# Calculated maximum atomic spin moment and surface energy for films that contain rhodium

Each row gives maximum atomic spin moment and surface energy for one of 10 films that contain rhodium. The numbers were calculated with PBEsol, using VASP.

```
crystal,crystal structure,film,max. spin moment of an atom (μB),surface energy (J/m²)
Co2Rh2Ru(110),I4/mmm,3.7 Å,1.86,2.841
CoRh(100),C2/m,8.3 Å,1.88,2.363
Co4Rh(110),I4/m,7.9 Å,1.96,2.904
TiMnRhGe(110),F-43m,12.6 Å,2.78,2.167
Fe2CoRh(110),P4/mmm,8.2 Å,3.02,2.413
FeRh(110),CsCl type,4.2 Å,3.19,2.194
MnRh(110),CsCl type,8.5 Å,3.71,2.257
MnRh2Ge(110),Heusler,8.5 Å,3.88,1.628
MnRh2Sn(110),Heusler,6.6 Å,3.92,1.661
EuRh2As2(100),I4/mmm,4.0 Å,6.51,1.214
```

On the whole, the maximum atomic spin moment is smaller in crystals whose surface energy is higher. MnRh(110) and TiMnRhGe(110) go against this tendency. MnRh(110) has the higher surface energy (2.257 J/m² against 2.167 J/m²), but its maximum atomic spin moment is larger (3.71 μB against 2.78 μB). The largest maximum atomic spin moment in the table belongs to EuRh2As2(100), at 6.51 μB. The smallest belongs to Co2Rh2Ru(110), at 1.86 μB. 4 crystals in the table contain cobalt. Their mean maximum atomic spin moment is 2.18 μB, compared with 4.00 μB for the remaining ones.